Table of Fermi velocity and density of states near the Fermi level for crystals of space group P4mm

This table reports the Fermi velocity and density of states near the Fermi level of 14 crystals of space group P4mm, calculated with PBE using CP2K. Prior to computing the properties, each structure was relaxed with PBEsol. Unlike the other columns, the mean atomic mass comes from the formula alone, not from the calculations.

| crystal | mean Fermi velocity (×10⁵ m/s) | mean atomic mass (u) | DOS within 0.2 eV of the Fermi level (states/eV per atom) |
|---|---|---|---|
| TiAlCoPt | 2.90 | 82.2 | 0.84 |
| TiNiIrRu | 2.40 | 100.0 | 0.93 |
| TiAlCoRh | 2.68 | 59.2 | 0.62 |
| IrRuGePb | 4.10 | 143.3 | 0.55 |
| CoCuPtRu | 2.99 | 104.7 | 0.91 |
| AlNiCuPt | 4.46 | 86.1 | 0.49 |
| TaIrRuGe | 5.70 | 136.7 | 0.52 |
| AlNiCuIr | 3.19 | 85.4 | 0.66 |
| InFeCuMo | 3.21 | 82.5 | 0.69 |
| NiIrRuGe | 2.48 | 106.2 | 1.45 |
| IrRuSiGe | 5.03 | 98.5 | 0.47 |
| AlNiRuMo | 3.68 | 70.7 | 0.73 |
| CoPtSiGe | 3.23 | 88.7 | 0.57 |
| TiAlCuRh | 3.19 | 60.3 | 0.75 |

Of all entries, IrRuSiGe has the lowest density of states near the Fermi level at 0.47 states/eV per atom, whereas NiIrRuGe reaches 1.45 states/eV per atom, the highest density of states near the Fermi level listed. Moving to entries with a higher density of states near the Fermi level, one usually finds that the Fermi velocity is lower. This does not hold for TiAlCuRh compared with TiAlCoRh. With a higher density of states near the Fermi level, 0.75 states/eV per atom versus 0.62 states/eV per atom, TiAlCuRh nonetheless has a higher Fermi velocity, 3.19 ×10⁵ m/s versus 2.68 ×10⁵ m/s.